## A table of computed Poisson's ratio, longitudinal speed of sound and bulk modulus for crystals of three elements

Computed values of the Poisson's ratio, longitudinal speed of sound and bulk modulus are given for 12 crystals of three elements. We used N12 within VASP.

```
crystal	Poisson's ratio	longitudinal speed of sound (km/s)	bulk modulus (GPa)
BaTiO3 (cubic perovskite)	0.23	7.30	178.1
Al3As2P (Imm2)	0.26	6.47	81.1
MgSiO3 (R3c)	0.24	10.48	241.2
BaTiO3 (R3m)	0.30	5.38	109.8
BaSiO3 (cubic perovskite)	0.23	7.60	204.4
MgHgTe2 (I-42d)	0.34	3.04	36.1
BaGeO3 (cubic perovskite)	0.21	6.59	159.0
AlAuTe2 (I-42d)	0.33	3.48	54.0
BeCu3S4 (P-43m)	0.34	5.77	95.7
InCuSe2 (P3m1)	0.33	3.62	49.9
Al3SbAs2 (Imm2)	0.26	5.42	67.2
Al3BiAs2 (Imm2)	0.26	4.73	61.7
```

Crystals with a higher longitudinal speed of sound tend to have a higher bulk modulus. The trend is not strict. The trend does not hold for Al3As2P and BaTiO3 (R3m). Al3As2P has a longitudinal speed of sound of 6.47 km/s, which is higher than the 5.38 km/s of BaTiO3 (R3m). Its bulk modulus of 81.1 GPa is still lower than the 109.8 GPa of BaTiO3 (R3m).

At 241.2 GPa, MgSiO3 shows the highest bulk modulus of the set. MgHgTe2 shows the lowest, with 36.1 GPa. For the 5 crystals that contain oxygen, the bulk modulus averages 178.5 GPa. For the others, it averages 63.7 GPa.